### Comparing crystals that contain barium by heat capacity at 300 K, band gap, entropy at 298 K and linear thermal expansion coefficient at 300 K

The table below lists the heat capacity at 300 K, band gap, entropy at 298 K and linear thermal expansion coefficient at 300 K of 6 crystals that contain barium, all calculated with PBEsol in Quantum ESPRESSO. With PBEsol, calculated band gaps are usually lower than the measured ones.

\begin{tabular}{lrrrrr}
\hline
crystal & structure & isobaric heat capacity at 300 K (J/(K·mol of atoms)) & band gap (eV) & entropy at 298 K (J/(K·mol of atoms)) & linear thermal expansion at 300 K (×10⁻⁶/K) \\
\hline
BaCd2As2 & P-3m1 & 24.7 & 0.242 & 42.8 & 14.08 \\
BaSrTe2 & P4/mmm & 25.1 & 1.451 & 48.4 & 15.22 \\
Ba3Sr & Fm-3m & 26.1 & 0.000 & 60.8 & 20.18 \\
BaLi & CsCl type & 25.2 & 0.000 & 46.4 & 20.78 \\
Ba3PbF8 & Pm-3m & 24.3 & 5.331 & 33.4 & 22.17 \\
BaSr2Hg3 & P-3m1 & 26.0 & 0.000 & 56.5 & 23.06 \\
\hline
\end{tabular}

There is a clear tendency here for a larger band gap to come with a lower heat capacity at 300 K. The trend does not hold for BaSrTe2 and BaCd2As2. With 1.451 eV against 0.242 eV, BaSrTe2 is the one whose band gap is larger, but its heat capacity at 300 K is higher (25.1 J/(K·mol of atoms) against 24.7 J/(K·mol of atoms)).